# Calculated volumes per atom for crystals that contain hafnium

This table holds volumes per atom for 10 crystals that contain hafnium. The values come from PET-MAD-S 1.6 calculations run in UPET. The mean atomic mass is not a result of the calculations. It follows directly from the formula.

\begin{tabular}{lrrr}
\hline
crystal & structure & mean atomic mass (u) & volume per atom (Å³) \\
\hline
HfTiSi2 & Pmc2\_1 & 71 & 15.96 \\
ZrHfSe4 & Pc & 98 & 23.08 \\
Zr2HfTiN4 & I4/mmm & 58 & 11.47 \\
Ba2HfTaO6 & P4/mmm & 73 & 14.12 \\
Zr3Hf2O10 & R-3m & 53 & 10.86 \\
HfSn3S8 & R-3m & 66 & 23.57 \\
SrHfI2 & P-3m1 & 130 & 29.61 \\
HfTi5N6 & C2/m & 42 & 9.93 \\
ZrHf3N4 & C2/m & 85 & 11.76 \\
HfGe2N4 & I-42d & 54 & 11.78 \\
\hline
\end{tabular}

- No crystal here exceeds the volume per atom of SrHfI2, which is 29.61 Å³, and none falls below that of HfTi5N6, which is 9.93 Å³.
- There is a tendency for the mean atomic mass to be higher in crystals whose volume per atom is larger.
- The tendency does not hold for HfSn3S8 and ZrHf3N4. The volume per atom of HfSn3S8 is larger, at 23.57 Å³ against 11.76 Å³, but its mean atomic mass is lower: 66 u against 85 u.